## Reading a table of point defects in crystals that contain iodine: distance to the site's neighbours, substitution energy and change in volume per atom

The distance to the site's neighbours, substitution energy and change in volume per atom of 7 point defects in crystals that contain iodine appear in the table that follows. They come from calculations with PBE+D3(BJ), carried out in VASP.

```
crystal    crystal structure                      defect  mean distance to neighbours (Å)  substitution energy (eV)  change in volume (%)
Sb4Se3SI4                 Pm   P-doped, cell of 24 atoms                           2.6174                      1.67                  -1.2
CdHgI2Br2              P-4m2  Se-doped, cell of 24 atoms                           2.6128                      1.89                  -1.8
SbI4                    Imma  Pb-doped, cell of 30 atoms                           3.2172                     -0.47                   1.5
CdHgI4                 P-4m2   S-doped, cell of 24 atoms                           2.4748                      1.92                  -3.5
BiSbS2I2              Pmc2_1  Sn-doped, cell of 24 atoms                           2.6307                      0.54                  -0.4
SbSeI                   Pnma  Bi-doped, cell of 24 atoms                           3.0171                      1.40                   1.9
RhAsI                   P3m1  Sn-doped, cell of 27 atoms                           2.6119                      0.07                   1.7
```

As a general tendency, where the change in volume per atom is larger, the substitution energy is lower. Compare Bi-doped SbSeI with Pb-doped SbI4. The change in volume per atom of Bi-doped SbSeI is larger (1.9 % against 1.5 %), while its substitution energy is higher (1.40 eV against -0.47 eV). The change in volume per atom is largest for Bi-doped SbSeI (1.9 %) and smallest for S-doped CdHgI4 (-3.5 %). Defect energies here refer to neutral defects, with atoms exchanged with the pure elements.